Here are calculated values for 19 films with (100) faces, covering mean nearest-neighbour distance, surface energy and work function, obtained with WC using SIESTA 5.4.2.

| crystal | crystal structure | film | mean nearest-neighbour distance (Å) | surface energy (J/m²) | work function (eV) |
|---|---|---|---|---|---|
| TiWO4(100) | Pmma | 3.9 Å | 1.857 | 0.8 | 4.409 |
| WO2(100) | rutile | 5.0 Å | 1.943 | 2.1 | 6.065 |
| PdS2(100) | Pbca | 8.3 Å | 2.159 | 0.8 | 5.253 |
| NiSi2P3(100) | Imm2 | 3.5 Å | 2.238 | 0.9 | 5.110 |
| NiPtSi2(100) | Pmn2_1 | 8.8 Å | 2.317 | 2.0 | 4.855 |
| Co2SiGe(100) | P2_1 | 8.9 Å | 2.322 | 1.8 | 4.462 |
| NiGe(100) | Pnma | 7.9 Å | 2.369 | 2.1 | 4.551 |
| Al2CoNi(100) | P2_1 | 13.7 Å | 2.382 | 2.1 | 4.435 |
| ZrCuSiP(100) | P4/nmm | 3.6 Å | 2.391 | 1.9 | 4.528 |
| CaBe2Ge2(100) | P4/nmm | 3.9 Å | 2.397 | 1.2 | 3.780 |
| PdPtSiGe(100) | Pmn2_1 | 3.6 Å | 2.438 | 1.3 | 4.837 |
| KNi2Se2(100) | I4/mmm | 3.9 Å | 2.469 | 0.5 | 4.363 |
| Al4CuPt(100) | I422 | 6.1 Å | 2.512 | 1.6 | 4.255 |
| VPd3(100) | I4/mmm | 3.8 Å | 2.527 | 2.1 | 4.721 |
| Cu3Sn(100) | Pmmn | 4.3 Å | 2.572 | 1.4 | 4.502 |
| LaRhGe3(100) | I4mm | 8.8 Å | 2.585 | 1.1 | 3.981 |
| TiSi(100) | Cmmm | 9.1 Å | 2.623 | 1.9 | 3.668 |
| NbW(100) | Cmmm | 11.2 Å | 2.708 | 3.8 | 3.293 |
| La2Sb(100) | I4/mmm | 6.9 Å | 3.282 | 1.0 | 2.161 |

As a rough rule in this table, the mean nearest-neighbour distance is smaller for crystals whose work function is larger, although not every pair follows it. The trend breaks for PdPtSiGe(100) relative to TiWO4(100), where a larger work function (4.837 eV rather than 4.409 eV) comes with a mean nearest-neighbour distance that is larger, namely 2.438 Å rather than 1.857 Å.